## Computed net spin moment per atom, work function and surface energy of films with (100) faces

For 9 films with (100) faces we calculated the net spin moment per atom, work function and surface energy with PBEsol in Quantum ESPRESSO, and the table collects the results.

| crystal | crystal structure | film | net moment per atom (μB) | work function (eV) | surface energy (J/m²) |
|---|---|---|---|---|---|
| MnAs(100) | Pnma | 10.8 Å | 1.2 | 4.87 | 2.007 |
| Fe3Ni2(100) | C2/m | 11.3 Å | 1.8 | 4.80 | 2.479 |
| Co2NiCu(100) | I4/mmm | 3.4 Å | 1.1 | 4.78 | 2.389 |
| Fe2As(100) | P4/nmm | 8.9 Å | 1.3 | 4.68 | 1.694 |
| MoO2(100) | P4_2/mnm | 6.9 Å | 0.1 | 4.53 | 1.308 |
| GaFe2N(100) | P2_1 | 8.1 Å | 0.6 | 4.34 | 1.103 |
| MnFeCo(100) | I4mm | 5.6 Å | 2.4 | 4.11 | 2.792 |
| Mn2NiSi(100) | I-4m2 | 3.6 Å | 2.0 | 3.98 | 2.467 |
| Ba2Mn2Se2OF2(100) | I4/mmm | 8.5 Å | 0.9 | 2.96 | 0.649 |

The surface energy is highest for MnFeCo(100) (2.792 J/m²) and lowest for Ba2Mn2Se2OF2(100) (0.649 J/m²). The surface energy and the net spin moment per atom mostly go up together here. Where the surface energy is higher, the net spin moment per atom is usually larger too.

One pair that breaks the pattern is Co2NiCu(100) and Fe2As(100). The surface energy of Co2NiCu(100) is 2.389 J/m² and that of Fe2As(100) is 1.694 J/m², yet the net spin moment per atom of Co2NiCu(100), 1.1 μB, is smaller than the 1.3 μB of Fe2As(100). A quick split helps here: the 3 crystals that contain nickel come to 2.445 J/m² in mean surface energy, the others to 1.592 J/m².